Gap between filled and empty levels and distance to the site's neighbours for a set of tellurium-doped crystals

This table contains calculated values of gap between filled and empty levels and distance to the site's neighbours for 6 tellurium-doped crystals. All calculations were done in the unnamed code using rVV10.

```
crystal  crystal structure                      defect  gap between filled and empty levels (eV)  mean distance to neighbours (Å)
SiS2             CdI2 type  Te-doped, cell of 72 atoms                                     0.933                           2.6423
HfS2             CdI2 type  Te-doped, cell of 27 atoms                                     1.155                           2.6674
SnS2             CdI2 type  Te-doped, cell of 27 atoms                                     0.842                           2.7116
HfSe2            CdI2 type  Te-doped, cell of 27 atoms                                     0.604                           2.8189
Pb3I5Br               P3m1  Te-doped, cell of 36 atoms                                     0.049                           3.1580
TlI                   Cmcm  Te-doped, cell of 24 atoms                                     0.000                           3.4409
```

There is a tendency for the gap between filled and empty levels to be smaller in crystals whose distance to the site's neighbours is larger. This does not hold for Te-doped HfS2 and Te-doped SiS2: Te-doped HfS2 has the larger distance to the site's neighbours of the two, 2.6674 Å compared with 2.6423 Å, while its gap between filled and empty levels of 1.155 eV is larger than the 0.933 eV of Te-doped SiS2. The mean distance to the site's neighbours is 2.6738 Å for the 3 crystals that contain sulfur and 3.1393 Å for all other crystals in the table.